### A comparison of elastic constant C13, minimum optical phonon frequency and elastic constant C12 among crystals that contain oxygen

Here we give the elastic constant C13, minimum optical phonon frequency and elastic constant C12 for 10 crystals that contain oxygen. These are calculated values, obtained with MACE-MPA-0 in MACE.

<table>
<tr><th>crystal</th><th>C13 (GPa)</th><th>min. optical phonon at Γ (cm⁻¹)</th><th>C12 (GPa)</th></tr>
<tr><td>Al2TeO2 (I4/mmm)</td><td>15.25</td><td>-78.13</td><td>121.31</td></tr>
<tr><td>GaAgO2 (I-42d)</td><td>77.54</td><td>32.83</td><td>102.47</td></tr>
<tr><td>Mg2CuO3 (P-3m1)</td><td>93.37</td><td>43.29</td><td>516.64</td></tr>
<tr><td>Zn3CdO4 (R3m)</td><td>79.63</td><td>45.19</td><td>83.52</td></tr>
<tr><td>BaMgSO (R3m)</td><td>32.31</td><td>65.28</td><td>245.33</td></tr>
<tr><td>Sr2WO4 (I4/mmm)</td><td>76.89</td><td>70.16</td><td>76.37</td></tr>
<tr><td>SrGeCO (P3m1)</td><td>48.62</td><td>82.78</td><td>56.54</td></tr>
<tr><td>Sr2Li2Mg2O5 (P-3m1)</td><td>55.87</td><td>93.72</td><td>78.55</td></tr>
<tr><td>AlGaCO (R3m)</td><td>58.95</td><td>132.94</td><td>128.09</td></tr>
<tr><td>Al2FeRuO6 (R3)</td><td>116.79</td><td>155.33</td><td>155.64</td></tr>
</table>

Set against the elastic constant C13, the minimum optical phonon frequency of these crystals shows no evident trend. At the two ends of the minimum optical phonon frequency range stand Al2FeRuO6, at the top with 155.33 cm⁻¹, and Al2TeO2, at the bottom with -78.13 cm⁻¹.

The phonon frequencies below include negative numbers. These are the usual way of writing imaginary frequencies, and their presence means that this form of the structure is not stable.